Each row of the table is one of 7 crystals of space group R-3m, and the columns give its density of states near the Fermi level and Fermi velocity. The numbers were calculated in FLEUR MaX-R8.1 with LDA (VWN). The crystal structures were relaxed beforehand with a different method, PBEsol.

\begin{tabular}{lrr}
\hline
crystal & DOS within 0.2 eV of the Fermi level (states/eV per atom) & mean Fermi velocity (×10⁵ m/s) \\
\hline
Hf2CO & 0.3 & 7.204 \\
HfTaC2 & 0.3 & 7.396 \\
ZrTaC2 & 0.3 & 7.181 \\
TiTaC2 & 0.3 & 6.758 \\
MgCuO2 & 1.4 & 1.327 \\
LuY & 1.4 & 3.389 \\
CoRh & 1.6 & 3.570 \\
\hline
\end{tabular}

Of the crystals listed, HfTaC2 has the highest Fermi velocity (7.396 ×10⁵ m/s) and MgCuO2 the lowest (1.327 ×10⁵ m/s). Across the table, a higher density of states near the Fermi level tends to go with a lower Fermi velocity. Compare CoRh with MgCuO2. Although CoRh has the higher density of states near the Fermi level (1.6 states/eV per atom, against 1.4 states/eV per atom), its Fermi velocity of 3.570 ×10⁵ m/s is higher than the 1.327 ×10⁵ m/s of MgCuO2. If you separate the 4 crystals that contain carbon from the others, their mean Fermi velocity is 7.135 ×10⁵ m/s, against 2.762 ×10⁵ m/s for the remainder.